Listed below are the volume per atom and density of 9 crystals that contain aluminium, as calculated with PBE in VASP. The column for mean atomic mass comes straight from the formula of each crystal, not from the calculations. PBE usually gives volumes slightly larger than measured, and so densities slightly too low.

```
crystal	structure	volume per atom (Å³)	mean atomic mass (u)	density (g/cm³)
Al2InSb3	Cm	32.1	89.0	4.6
Al2W2BiSb	Amm2	18.1	125.4	11.5
Al6Cu	C2/m	15.7	32.2	3.4
TiAl4Co2Pt	Amm2	13.6	58.6	7.1
Ba4TaNbAl2O12	I4/mmm	13.3	53.5	6.7
Al2InN3	Cm	12.2	35.1	4.8
LaScAl2O6	R32	10.5	33.4	5.3
ZnAl4CdO8	C2/m	10.4	29.6	4.7
Al2GaBN4	Ama2	9.6	23.8	4.1
```

Crystals with a larger volume per atom mostly have a higher mean atomic mass as well, though the rule does not hold for every pair. Not every pair follows this. Al6Cu has a larger volume per atom than Ba4TaNbAl2O12, 15.7 Å³ against 13.3 Å³, yet its mean atomic mass is lower: 32.2 u against 53.5 u. The largest volume per atom in the table belongs to Al2InSb3, at 32.1 Å³, and the smallest to Al2GaBN4, at 9.6 Å³.